### Band gap and formation energy of crystals of space group R-3m that contain chlorine, calculated values

The table below gives the band gap and formation energy of 12 crystals of space group R-3m that contain chlorine, as calculated with PBE in VASP 6.6.1. The values of mean atomic mass are taken from the formula of each crystal and were not calculated.

```
crystal,band gap (eV),formation energy (eV/atom),mean atomic mass (u)
Sn8Sb4Br3Cl,0.000,-0.2869,106.99
SrMgCl4,3.777,-2.0181,42.29
Cs4TiGeCl12,2.280,-1.6656,59.86
BaMgCl2F2,2.621,-2.4621,45.09
BaCaCl2F2,3.225,-2.9294,47.72
Al2PCl,0.000,-0.3010,30.10
YTaP2Cl2,0.000,-0.5749,67.12
LuTaP2Cl2,0.000,-0.5195,81.46
Mn2PCl,0.833,-0.4047,44.08
LiCuCl2,1.768,-1.0233,35.35
BaSrCl2F2,3.880,-3.0257,55.64
In2PCl,0.000,-0.3223,74.02
```

As a rule, the formation energy and the band gap move in opposite directions in this table, although individual crystals may depart from this. Compare Mn2PCl and YTaP2Cl2: the formation energy is higher for Mn2PCl (-0.4047 eV/atom against -0.5749 eV/atom), whereas the band gap of Mn2PCl is larger (0.833 eV against 0.000 eV). This does not follow the tendency. Averaged over the 5 crystals that contain phosphorus, the band gap amounts to 0.167 eV. For the others, the average is 2.507 eV.